Calculated effective hole mass and minimum direct gap for crystals of space group R3

The following table covers 14 crystals of space group R3. It shows their calculated effective hole mass and minimum direct gap, obtained with PBEsol in VASP. The crystal structures were relaxed beforehand with PBE, a different method from the one used for these values.

```
crystal    hole mass (mₑ)  minimum direct gap (eV)
Sc2AlBiO6            8.02                     2.75
HfZn2SnO6            2.91                     2.43
Zn2SiSnO6            2.80                     1.78
GaIn2BiO6            2.66                     2.34
LuGaIn2O6            2.53                     1.95
In3BiO6              2.47                     2.26
LuAl3O6              2.41                     4.79
Nb2PbO6              2.24                     2.69
Mg2SiGeO6            2.19                     4.48
Li2TaAsO6            2.16                     3.12
Li2TiWO6             1.89                     2.92
Al2GeSnO6            1.84                     1.89
BaAl2SnO6            1.34                     1.73
InB2P3               0.34                     0.68
```

Knowing the effective hole mass of a crystal here tells us little about its minimum direct gap. The two are not clearly related.